This table lists the work function and density of states near the Fermi level of 8 films with (100) faces. All values were calculated with PBE in VASP 6.6.1.

| crystal | crystal structure | film | work function (eV) | DOS within 0.2 eV of the Fermi level (states/eV per atom) |
|---|---|---|---|---|
| WO2(100) | rutile | 15.0 Å | 5.894 | 0.3 |
| Ti3SeO5(100) | – | 14 Å, Se at the surface | 5.555 | 0.3 |
| MnCrB8(100) | C2/m | 8.1 Å | 5.389 | 0.3 |
| RuMoN2(100) | Pnnm | 7.4 Å | 4.718 | 0.5 |
| WMoSi2Ge2(100) | Cmmm | 9.3 Å | 4.357 | 0.6 |
| CaCo2As2(100) | I4/mmm | 8.0 Å | 4.230 | 0.7 |
| Hf4CdPt(100) | – | 12 Å, Hf at the surface | 4.163 | 1.2 |
| BaNiS2(100) | P4/nmm | 8.8 Å | 3.944 | 0.7 |

The work function and the density of states near the Fermi level tend to move in opposite directions in this table. A crystal with a larger work function will most often have a lower density of states near the Fermi level. A few may break the pattern. Here is a case that breaks the rule. Hf4CdPt(100) has a work function of 4.163 eV, BaNiS2(100) one of 3.944 eV. So the work function is larger for Hf4CdPt(100). Its density of states near the Fermi level is 1.2 states/eV per atom, though, and that is higher than 0.7 states/eV per atom for BaNiS2(100). The work function of CaCo2As2(100) is 4.230 eV. That of Hf4CdPt(100) is 4.163 eV, almost the same. The density of states near the Fermi level values are 0.7 states/eV per atom and 1.2 states/eV per atom. These differ clearly.